Crystals of space group P-3m1: density of states near the Fermi level, density and Fermi velocity

In this exercise we work with 7 crystals of space group P-3m1, whose density of states near the Fermi level, density and Fermi velocity were computed at the r2SCAN+rVV10 level in VASP 6.6.1.

```
crystal	DOS within 0.2 eV of the Fermi level (states/eV per atom)	density (g/cm³)	mean Fermi velocity (×10⁵ m/s)
Al2PN	0.3	3.55	10.52
B2PN	0.3	3.58	10.27
Ga2PN	0.3	5.93	9.44
In2PN	0.3	6.86	7.41
GaAuTe2	0.4	8.83	7.52
PtAs2	0.4	10.43	10.74
PtPb2	0.4	12.94	9.99
```

Reading down the column, PtPb2 has the highest density, 12.94 g/cm³, and Al2PN the lowest, 3.55 g/cm³. Next, set density of states near the Fermi level against density. On the whole, the crystals with a higher density of states near the Fermi level are those with a higher density. The 4 crystals that contain phosphorus have a mean density of 4.98 g/cm³. The others average 10.73 g/cm³.